For 12 crystals of space group R-3m, densities of states near the Fermi level were calculated with SIESTA at the LDA level, and the results are collected below. As input, the calculations used structures previously relaxed with PBE. Mean atomic masses were taken from the formulas, not from the calculations.

\begin{tabular}{lrr}
\hline
crystal & DOS within 0.2 eV of the Fermi level (states/eV per atom) & mean atomic mass (u) \\
\hline
Al4CoNi2Ru & 0.67 & 48.2 \\
Zn4C3 & 0.61 & 42.5 \\
Al2RuB6 & 0.44 & 24.4 \\
ZrTi3N4 & 0.40 & 36.4 \\
Al7Cu & 0.37 & 31.6 \\
Ti5Al2C3 & 0.34 & 32.9 \\
AgAuPdBi & 0.31 & 155.1 \\
GaCu2Ag4Si & 0.28 & 82.0 \\
Zr3NbC4 & 0.27 & 51.8 \\
Hf5C2N3 & 0.22 & 95.8 \\
Li3Al2 & 0.20 & 15.0 \\
Al2CuB6 & 0.16 & 20.3 \\
\hline
\end{tabular}

The highest density of states near the Fermi level in the table belongs to Al4CoNi2Ru, at 0.67 states/eV per atom, and the lowest to Al2CuB6, at 0.16 states/eV per atom. Across these crystals, mean atomic mass does not follow density of states near the Fermi level in any obvious way.